The transverse speed of sound and maximum zone-centre phonon frequency without LO shift in this table came from PBEsol calculations run in Quantum ESPRESSO 7.5, one for each of the 10 crystals of space group P3m1.

\begin{tabular}{lrr}
\hline
crystal & transverse speed of sound (km/s) & max. phonon at Γ, no LO shift (cm⁻¹) \\
\hline
Cd3HgTeSe3 & 1.477 & 185.86 \\
MgGeN2 & 4.056 & 818.89 \\
YScGaN3 & 3.715 & 613.30 \\
ScGaInN3 & 3.952 & 618.95 \\
YScInN3 & 4.037 & 587.47 \\
Y2AlInN4 & 2.749 & 744.07 \\
Hg3TeS2 & 1.306 & 266.98 \\
In2SbP & 2.083 & 293.43 \\
InBSbP & 2.966 & 657.78 \\
YScAlN3 & 4.954 & 659.81 \\
\hline
\end{tabular}

Looking down the transverse speed of sound column, YScAlN3 came out on top with 4.954 km/s, while Hg3TeS2 was at the other end with 1.306 km/s. On the whole, maximum zone-centre phonon frequency without LO shift and transverse speed of sound moved together here. Where the maximum zone-centre phonon frequency without LO shift was higher, the transverse speed of sound was mostly higher.

Y2AlInN4 and YScInN3 were among the cases that broke the trend. With 744.07 cm⁻¹, Y2AlInN4 had a maximum zone-centre phonon frequency without LO shift that was higher than the 587.47 cm⁻¹ of YScInN3, and still its transverse speed of sound of 2.749 km/s was lower than the 4.037 km/s of YScInN3. InBSbP and YScAlN3 had nearly the same maximum zone-centre phonon frequency without LO shift, 657.78 cm⁻¹ and 659.81 cm⁻¹, but clearly different transverse speeds of sound, 2.966 km/s and 4.954 km/s. In the series YScAlN3 4.954 km/s, YScGaN3 3.715 km/s, YScInN3 4.037 km/s, with only one element changed down a group, the transverse speed of sound did not rise or fall all the way through.